### Maximum atomic spin moment and maximum gap near the Fermi level in a set of point defects in crystals that contain niobium

This brief collects calculated values of maximum atomic spin moment and maximum gap near the Fermi level for 9 point defects in crystals that contain niobium. All calculations were done with LAK in VASP. The structures used here come from an earlier relaxation with r2SCAN.

| crystal | crystal structure | defect | max. spin moment of an atom (μB) | max. gap near the Fermi level (eV) |
|---|---|---|---|---|
| TiNbSbO6 | P-1 | 8.33% N | 0.59 | 1.3 |
| Ba3Nb2O8 | R-3m | Sn-doped, cell of 26 atoms | 0.26 | 4.3 |
| Y2TaNbO8 | C2 | Nb-on-Y antisite (site 2 of 2), cell of 24 atoms | 1.65 | 2.7 |
| TaNb3Al4O16 | Immm | Al vacancy (site 1 of 2), cell of 23 atoms | 0.44 | 1.9 |
| Li4Nb3Mn3Te2O16 | Cm | Li vacancy (site 2 of 4), cell of 27 atoms | 4.49 | 0.7 |
| Ba3MgNb2O9 | P-3m1 | Ba vacancy (site 1 of 2), cell of 29 atoms | 0.38 | 2.9 |
| K3NbO8 | I-42m | 16.7% Ca | 0.43 | 2.8 |
| YNbO4 | C2/c | Y vacancy, cell of 23 atoms | 0.49 | 2.7 |
| Ta3NbO10 | Cm | 10% N | 0.56 | 1.7 |

In most cases, a crystal whose maximum gap near the Fermi level is larger has a smaller maximum atomic spin moment. One exception is the Nb-on-Y antisite in Y2TaNbO8. Its maximum gap near the Fermi level of 2.7 eV is larger than the 1.7 eV of Ta3NbO10 with 10% N, but its maximum atomic spin moment, 1.65 μB, is larger than that of Ta3NbO10 with 10% N, 0.56 μB. Of all entries, the Li vacancy in Li4Nb3Mn3Te2O16 shows the smallest maximum gap near the Fermi level, 0.7 eV, while Sn-doped Ba3Nb2O8 shows the largest, 4.3 eV.